## Calculated minimum optical phonon frequency, maximum zone-centre phonon frequency without LO shift and volume per atom of crystals of two elements

Calculated values of the minimum optical phonon frequency, maximum zone-centre phonon frequency without LO shift and volume per atom follow for 15 crystals of two elements. The method is PBEsol, and the program is the unnamed code.

```
crystal,structure,min. optical phonon at Γ (cm⁻¹),"max. phonon at Γ, no LO shift (cm⁻¹)",volume per atom (Å³)
Sc2In,P6_3/mmc,68.73,232,22.28
InSe,I4/mcm,-43.02,229,26.42
TiW2,Fmmm,119.91,253,15.67
HfNi2,cubic Laves,90.80,360,13.30
Mg3In2,R-3m,75.26,220,23.07
Ti7Ir,Pm-3,86.85,298,15.82
SnSe2,C222_1,-27.91,244,34.23
EuB6,Pm-3m,140.54,1286,10.04
V2C,CdI2 type,226.04,703,10.57
Be3Al,P-6m2,131.61,562,10.80
CoNi3,Cu3Au type,212.40,290,10.38
RhRu11,Amm2,130.55,272,13.33
CaGa2,P6_3/mmc,109.98,239,20.41
Al7In,P4/mmm,92.54,297,17.38
IrRu,WC type,170.04,229,13.69
```

The volume per atom ranges from 10.04 Å³ for EuB6 to 34.23 Å³ for SnSe2. A larger volume per atom generally goes with a lower minimum optical phonon frequency. An exception: TiW2, with a larger volume per atom than HfNi2 (15.67 Å³ against 13.30 Å³), has a minimum optical phonon frequency of 119.91 cm⁻¹, which is higher than the 90.80 cm⁻¹ of HfNi2. Mean volume per atom: 22.29 Å³ for the 4 crystals that contain indium, 15.29 Å³ for the rest. Negative values in the phonon table are to be read as imaginary frequencies. They indicate that this form of the structure is not stable.